For 7 films that contain tantalum, the mean nearest-neighbour distance and surface energy were calculated with MACE-MPA-0 using MACE 0.3.16 and are given below.

```
crystal,crystal structure,film,mean nearest-neighbour distance (Å),surface energy (J/m²)
TaMo2(100),Fmmm,6.3 Å,2.6402,3.34
TaWSi2Ge2(100),C2/m,16.4 Å,2.6334,1.52
TaN(11-20),WC type,10.2 Å,2.1468,2.66
Ta6CN5(010),Amm2,4.6 Å,1.9867,2.54
Ta2VCN2(010),Amm2,9.0 Å,1.9733,2.65
LaTiTaO6(11-20),P312,10.5 Å,1.9695,0.86
Li2TaSbO6(11-20),R-3,7.8 Å,1.9334,1.17
```

Of the crystals listed, TaMo2(100) has the highest surface energy (3.34 J/m²) and LaTiTaO6(11-20) the lowest (0.86 J/m²). The mean nearest-neighbour distance and the surface energy tend to rise together: a larger mean nearest-neighbour distance usually comes with a higher surface energy. TaWSi2Ge2(100) does not follow this tendency: its mean nearest-neighbour distance is larger than that of Ta2VCN2(010) (2.6334 Å compared with 1.9733 Å), yet its surface energy is lower (1.52 J/m² compared with 2.65 J/m²). A mean surface energy of 2.62 J/m² is found for the 3 crystals that contain nitrogen, against 1.72 J/m² for the remaining ones.